## Computed density of states near the Fermi level and work function of selected films that contain ruthenium

SIESTA 5.4.2 calculations at the RPBE level gave the density of states near the Fermi level and work function of 7 films that contain ruthenium shown in the table. Before the calculations, the structures were relaxed using PBE.

```
crystal	crystal structure	film	DOS within 0.2 eV of the Fermi level (states/eV per atom)	work function (eV)
Ni2RuSi6(110)	Immm	9.5 Å	0.364	4.870
V2CoRuSi2(100)	Pmn2_1	7.4 Å	0.816	4.309
TaNb3Ru4(010)	Cmmm	18.0 Å	0.875	3.815
Ru3Re(0001)	P6_3/mmc	4.3 Å	1.237	4.512
FeCo5Ru(100)	–	8 Å, Ru at the surface	1.261	4.017
IrRu2(100)	Immm	8.1 Å	1.415	3.906
ZrCrRu2(110)	P4/mmm	6.7 Å	1.422	3.708
```

For most crystals in the table, a higher density of states near the Fermi level corresponds to a smaller work function. FeCo5Ru(100) has a higher density of states near the Fermi level than TaNb3Ru4(010) (1.261 states/eV per atom against 0.875 states/eV per atom), but its work function is larger (4.017 eV against 3.815 eV). The work function is largest for Ni2RuSi6(110) (4.870 eV) and smallest for ZrCrRu2(110) (3.708 eV).